Calculated lattice parameter a, elastic constant C33 and maximum zone-centre phonon frequency without LO shift of crystals of space group P-42m

Calculated with PET-MAD-S 1.6 in UPET, the lattice parameter a, elastic constant C33 and maximum zone-centre phonon frequency without LO shift of 16 crystals of space group P-42m are summarized in the following table.

```
crystal     a (Å)  C33 (GPa)  max. phonon at Γ, no LO shift (cm⁻¹)
ScAl2GaN4    4.51        258                                   727
ScAlGa2N4    4.58        243                                   716
YAl2GaN4     4.60        242                                   731
ScGa6InN8    4.61        242                                   704
YGa6InN8     4.66        231                                   695
B4Sb2AsP     4.93        243                                   738
Si14GeC      5.31        160                                   617
Si14GeSn     5.53        131                                   491
Si14GePb     5.54        128                                   496
Cu2AuAsSe4   5.71         77                                   207
In4As2PN     5.76         99                                   424
Tl5CuSe8     5.95         40                                   196
TaNbCu6Te8   5.96         64                                   260
Li6WGeS8     6.03         25                                   478
Li6WSnS8     6.06         27                                   476
Cu2AuAsTe4   6.09         63                                   186
```

Crystals with a higher elastic constant C33 tend to have a smaller lattice parameter a. For B4Sb2AsP and YAl2GaN4, the trend does not hold: the elastic constant C33 is 243 GPa for B4Sb2AsP and 242 GPa for YAl2GaN4, whereas the lattice parameter a is 4.93 Å and 4.60 Å, respectively, so the lattice parameter a of B4Sb2AsP is larger. At 258 GPa, the elastic constant C33 of ScAl2GaN4 is the highest in the table. That of Li6WGeS8, 25 GPa, is the lowest.

Not all of these crystals are necessarily accessible, since calculations of this kind do not address whether they can be made, and some exist only on paper.